Values for density and mean nearest-neighbour distance of 14 crystals of three elements come from r2SCAN calculations run in VASP 6.6.1. Mean atomic mass comes straight from the formula, not from the calculations.

| crystal | structure | density (g/cm³) | mean nearest-neighbour distance (Å) | mean atomic mass (u) |
|---|---|---|---|---|
| Mg5ZnTe6 | P-31m | 5.096 | 2.9408 | 79.38 |
| GaAgTe2 | P-42_1m | 6.797 | 2.8090 | 108.20 |
| MoSiGe | I4mm | 7.648 | 2.6163 | 65.55 |
| NbCu3Te4 | I-42m | 6.103 | 2.5878 | 99.24 |
| GaIn2As3 | P3m1 | 5.455 | 2.5469 | 87.35 |
| ZrW3Si8 | Amm2 | 8.183 | 2.5159 | 72.29 |
| Ti4AlSi3 | Pm | 4.115 | 2.4955 | 37.84 |
| HfTi7Si8 | Cm | 5.088 | 2.4832 | 46.14 |
| Ti3TaC2 | P6_3/mmc | 7.419 | 2.2566 | 58.10 |
| Zr3NbN4 | Imma | 7.476 | 2.2462 | 52.83 |
| ZrNbN2 | C2/m | 7.779 | 2.2294 | 53.04 |
| B3Sb2As | Imm2 | 5.849 | 2.1430 | 58.48 |
| VCrB2 | P-1 | 6.019 | 1.9722 | 31.14 |
| GaAl3N4 | P-4m2 | 4.024 | 1.8980 | 25.84 |

The mean nearest-neighbour distance and the mean atomic mass tend to move together: larger mean nearest-neighbour distance, higher mean atomic mass. Compare Ti4AlSi3 and B3Sb2As: the mean nearest-neighbour distance of Ti4AlSi3 is larger (2.4955 Å against 2.1430 Å), while its mean atomic mass is lower (37.84 u against 58.48 u). With almost equal mean nearest-neighbour distance (2.6163 Å and 2.5878 Å), MoSiGe and NbCu3Te4 still differ clearly in mean atomic mass (65.55 u and 99.24 u). The mean nearest-neighbour distance ranges from 1.8980 Å for GaAl3N4 to 2.9408 Å for Mg5ZnTe6.